### A table of volume per atom, band gap and maximum zone-centre phonon frequency without LO shift for crystals that contain scandium

In this example we look at 9 crystals that contain scandium. For each of them the table gives the volume per atom, band gap and maximum zone-centre phonon frequency without LO shift, all calculated with PBE using VASP.

```
crystal,structure,volume per atom (Å³),band gap (eV),"max. phonon at Γ, no LO shift (cm⁻¹)"
Mg2ScTaO6,Fm-3m,12.79,1.0,919.2
ScAlCu2O4,C2/m,11.70,1.9,694.2
ScAlInN3,P-3m1,11.00,1.0,674.9
YSc5N6,C2/m,12.09,0.0,629.6
YSc2InN4,Cmmm,12.76,0.8,605.5
LuScO3,R32,12.99,4.3,602.1
YScIn2N4,C2/m,13.09,1.7,560.3
ScAlSb2,R3m,33.18,0.8,284.8
ScTlGe,half-Heusler,26.23,0.0,153.8
```

Of all the crystals listed, ScAlSb2 has the largest volume per atom (33.18 Å³) and ScAlInN3 the smallest (11.00 Å³). As a rule of thumb for this table, a higher maximum zone-centre phonon frequency without LO shift mostly comes with a smaller volume per atom, even if not every pair of crystals follows it. An exception can be found in Mg2ScTaO6 and ScAlInN3. With 919.2 cm⁻¹, Mg2ScTaO6 has a higher maximum zone-centre phonon frequency without LO shift than ScAlInN3 with 674.9 cm⁻¹, yet its volume per atom (12.79 Å³) is larger than the volume per atom of ScAlInN3 (11.00 Å³). It can also help to split the table into groups. The 4 crystals that contain nitrogen have a mean volume per atom of 12.23 Å³, while the rest have a mean of 19.38 Å³. As a rule, band gaps from PBE come out smaller than measured values. PBE usually gives volumes slightly larger than measured ones, and so densities that are slightly too low.